# Change in volume per atom and distance to the site's neighbours for a set of point defects in crystals that contain oxygen

The following table covers 9 point defects in crystals that contain oxygen. The change in volume per atom and distance to the site's neighbours given there were calculated in the chgnet package with CHGNet 0.3.0.

| crystal | crystal structure | defect | change in volume (%) | mean distance to neighbours (Å) |
|---|---|---|---|---|
| CuBiSeO | P4/nmm | As-doped, cell of 32 atoms | 0.17 | 2.4248 |
| Sc2Si2O7 | C2/m | 25% Mg | −0.47 | 2.1534 |
| HfO2 | Pca2_1 | 6.25% N | 0.45 | 2.1453 |
| ScInO3 | R-3 | 12.5% Sn | −0.43 | 2.1346 |
| MgWO4 | P2/c | 25% Cu | −0.38 | 2.1173 |
| AlCuO2 | P6_3/mmc | As-doped, cell of 32 atoms | 3.66 | 2.0702 |
| InGaZnO4 | R3m | Sn-doped, cell of 28 atoms | 3.02 | 2.0625 |
| NbAlO4 | C2/m | 25% Ga | 1.51 | 1.9948 |
| CdSeO3 | Pnma | 8.33% N | 0.46 | 1.7316 |

Of the crystals in the table, As-doped AlCuO2 has the largest change in volume per atom, at 3.66 %, and Sc2Si2O7 with 25% Mg has the smallest change in volume per atom, at −0.47 %. The distance to the site's neighbours and the change in volume per atom tend to move in opposite directions: crystals with a larger distance to the site's neighbours mostly show a smaller change in volume per atom. This does not hold for As-doped AlCuO2 and CdSeO3 with 8.33% N. The distance to the site's neighbours of As-doped AlCuO2 is larger, at 2.0702 Å against 1.7316 Å, but its change in volume per atom is larger, at 3.66 % against 0.46 %.